Point defects in crystals that contain tin: distance to the site's neighbours, change in volume per atom and density of states near the Fermi level

Calculations with PBEsol in CP2K gave the distance to the site's neighbours, change in volume per atom and density of states near the Fermi level of the 8 point defects in crystals that contain tin listed here.

| crystal | crystal structure | defect | mean distance to neighbours (Å) | change in volume (%) | DOS within 0.4 eV of the Fermi level (states/eV per atom) |
|---|---|---|---|---|---|
| GeSnPb2 | R3m | 25% Sb | 3.02 | 3.2 | 0.27 |
| Ag3Sn | Pmmn | 25% Sb | 3.01 | 0.4 | 0.26 |
| Cu3Au3Sn5Bi | P3m1 | 16.7% Ag | 2.88 | 0.0 | 0.37 |
| Sn4As3 | R-3m | 16.7% P | 2.83 | -1.3 | 0.34 |
| Ca2GeSn | Amm2 | 12.5% In | 2.78 | -0.2 | 0.44 |
| Ge5Sn3 | Pm | 16.7% Sb | 2.77 | 1.2 | 0.25 |
| AgSnSe2 | R-3m | Ga-doped, cell of 28 atoms | 2.73 | -1.9 | 0.28 |
| SiSn | R3m | 25% P | 2.63 | 4.0 | 0.23 |

Crystals with a higher density of states near the Fermi level tended to have a smaller change in volume per atom. An exception was Cu3Au3Sn5Bi with 16.7% Ag: its density of states near the Fermi level of 0.37 states/eV per atom was higher than the 0.28 states/eV per atom of Ga-doped AgSnSe2, yet its change in volume per atom, 0.0 %, was larger than that of Ga-doped AgSnSe2, -1.9 %. No crystal in the table exceeded Ca2GeSn with 12.5% In in density of states near the Fermi level, which came to 0.44 states/eV per atom, and none fell below SiSn with 25% P, at 0.23 states/eV per atom.